Listed: density of states near the Fermi level, density and volume per atom of 10 elemental crystals. All values were calculated with RPBE in GPAW 26.7.0. Volumes calculated with RPBE are usually slightly larger than measured ones, so the densities come out slightly too low.

```
crystal       DOS within 0.2 eV of the Fermi level (states/eV per atom)  density (g/cm³)  volume per atom (Å³)
Sn (diamond)                                                        0.1              5.2                37.815
Ag (fcc)                                                            0.3              9.6                18.616
In (I4/mmm)                                                         0.5              6.7                28.340
Pb (hcp)                                                            0.6             10.4                33.012
Ir (fcc)                                                            1.0             21.8                14.621
Ta (P6/mmm)                                                         1.1             15.8                19.000
Nb (hcp)                                                            1.4              8.2                18.882
Nb (bcc)                                                            1.6              8.4                18.326
Ni (fcc)                                                            1.7              8.8                11.121
Pt (fcc)                                                            1.9             20.4                15.882
```

Crystals with a larger volume per atom mostly have a lower density of states near the Fermi level. Against the tendency, the density of states near the Fermi level of Pb is higher than that of Ag (0.6 states/eV per atom against 0.3 states/eV per atom), although Pb has the larger volume per atom (33.012 Å³ against 18.616 Å³). A further exception is found for Nb (hcp) and Ir: Nb (hcp) has the larger volume per atom (18.882 Å³ against 14.621 Å³), yet its density of states near the Fermi level is higher than that of Ir (1.4 states/eV per atom against 1.0 states/eV per atom). The density of states near the Fermi level of Pt, 1.9 states/eV per atom, is the highest density of states near the Fermi level in the table. At the other end stands Sn with 0.1 states/eV per atom. The volume per atom of Ag (18.616 Å³) is close to that of Nb (bcc) (18.326 Å³). Their densities of states near the Fermi level, 0.3 states/eV per atom and 1.6 states/eV per atom, differ clearly.